## A look at effective electron mass and band gap in crystals that contain caesium

For 11 crystals that contain caesium, we calculated the effective electron mass and band gap. The calculations used r2SCAN and were carried out in VASP 6.6.1. The calculations did not produce the mean atomic mass. It follows from the formula of each crystal.

| crystal | electron mass (mₑ) | mean atomic mass (u) | band gap (eV) |
|---|---|---|---|
| Cs3Sr2PbCl9 (P-3m1) | 0.8 | 73.35 | 4.99 |
| Cs3ZnBr5 (I4/mcm) | 0.4 | 95.96 | 4.37 |
| Cs2PbCl6 (Fm-3m) | 0.5 | 76.19 | 1.71 |
| Cs3CuO (P6_3/mmc) | 0.6 | 95.66 | 1.70 |
| Cs6CuAgO2 (P-6m2) | 0.7 | 100.09 | 1.70 |
| CsCuS2 (Cmcm) | 0.9 | 65.14 | 1.14 |
| CsRbCu2S4 (C2/m) | 0.9 | 59.21 | 1.10 |
| Cs4HgP2 (R-3m) | 0.3 | 113.45 | 1.03 |
| CsGeI3 (P4/mbm) | 0.1 | 117.25 | 0.59 |
| Cs2SnI5Br (I4mm) | 0.3 | 122.10 | 0.55 |
| Cs2SnI6 (Fm-3m) | 0.3 | 127.33 | 0.46 |

There is a clear tendency here. The effective electron mass is usually smaller when the mean atomic mass is higher. The tendency does not hold for Cs6CuAgO2 and Cs2PbCl6. Of the two, Cs6CuAgO2 has the higher mean atomic mass, at 100.09 u compared with 76.19 u. But its effective electron mass of 0.7 mₑ is larger than the 0.5 mₑ of Cs2PbCl6.